**Distance to the site's neighbours and change in volume per atom of point defects in crystals that contain antimony**

For 16 point defects in crystals that contain antimony, we calculate the distance to the site's neighbours and change in volume per atom with PET-OMat-S, running the calculations in UPET, and collect the results in the table below.

```
crystal	crystal structure	defect	mean distance to neighbours (Å)	change in volume (%)
In4Sb3As	P3m1	Al-doped, cell of 32 atoms	2.676	-1.270
FeSb3	Im-3	Sn-doped, cell of 32 atoms	2.517	0.327
YSb	rock salt	Si-doped, cell of 32 atoms	2.976	-1.000
CaMn2Sb2	P-3m1	Sn-doped, cell of 30 atoms	2.727	-0.076
Al5SbAs2P2	R3m	Sn-doped, cell of 30 atoms	2.639	2.020
La5Sb3	P6_3/mcm	Y-doped, cell of 32 atoms	3.337	-0.765
AlBSbN	R3m	Zn-doped, cell of 28 atoms	2.231	0.419
Mg6CuSb	Amm2	8.33% Cd	3.099	-1.172
Al2B3Sb5	Imm2	10% Te	2.405	0.899
Al5GaSb6	Cm	20% Si	2.666	-0.245
Al4InSb5	R3m	Ti-doped, cell of 30 atoms	2.731	0.552
AlNi2AuSb2	R3m	Sn-doped, cell of 24 atoms	2.569	-0.053
AlGa2Sb3	P3m1	25% Zn	2.685	-0.653
MnPtSb	half-Heusler	Sn-doped, cell of 24 atoms	2.708	-0.275
Ag3Sb	Pmmn	12.5% Si, +2% biaxial strain in the (010) plane	2.939	-1.125
Al3Sb2P	I-4m2	Ge-doped, cell of 30 atoms	2.528	1.140
```

Sort the crystals by change in volume per atom, and their distances to the site's neighbours mostly run the other way. Compare Ti-doped Al4InSb5 with Al5GaSb6 with 20% Si. The change in volume per atom is larger for Ti-doped Al4InSb5, 0.552 % against -0.245 %, and still the distance to the site's neighbours of Ti-doped Al4InSb5 is larger: 2.731 Å against 2.666 Å.